Calculated electron affinity and minimum direct gap for films with (11-20) faces

We used GPAW 26.7.0 with HSE06@PBE to calculate the electron affinity and minimum direct gap of 13 films with (11-20) faces, and the table summarizes what came out. The geometries used here come from earlier relaxations with PBE.

| crystal | crystal structure | film | electron affinity (eV) | minimum direct gap (eV) |
|---|---|---|---|---|
| Al2O3(11-20) | R-3c | 4.8 Å | 3.4 | 4.7 |
| HfAl2CdO6(11-20) | P-3m1 | 3.4 Å | 3.3 | 4.5 |
| Zn2SeS(11-20) | P3m1 | 9.9 Å | 3.5 | 3.1 |
| GaAlN2(11-20) | R3m | 7.9 Å | 3.4 | 3.1 |
| GaAlP2(11-20) | P3m1 | 3.9 Å | 3.5 | 3.0 |
| BeTe(11-20) | wurtzite | 12.0 Å | 2.7 | 3.0 |
| ZnSiN2(11-20) | P3m1 | 7.7 Å | 3.7 | 2.5 |
| ZnHgS2(11-20) | P3m1 | 8.0 Å | 4.2 | 2.4 |
| BaAg2S2(11-20) | P-3m1 | 8.8 Å | 2.8 | 2.1 |
| CdTe(11-20) | wurtzite | 11.7 Å | 3.8 | 2.0 |
| LiNbS3(11-20) | R3c | 12.6 Å | 4.7 | 1.9 |
| GaInAsP(11-20) | R3m | 6.2 Å | 4.4 | 1.4 |
| Ga5In10As11N4(11-20) | – | 11 Å, N at the surface | 4.8 | 0.4 |

The minimum direct gap tends to run against the electron affinity, being smaller for most crystals whose electron affinity is larger. Zn2SeS(11-20) and BaAg2S2(11-20) go against this tendency: with an electron affinity of 3.5 eV, Zn2SeS(11-20) exceeds BaAg2S2(11-20) (2.8 eV) in this respect, yet its minimum direct gap, 3.1 eV, is larger than that of BaAg2S2(11-20), 2.1 eV. The largest electron affinity in the table belongs to Ga5In10As11N4(11-20), at 4.8 eV, while BeTe(11-20) has the smallest, at 2.7 eV.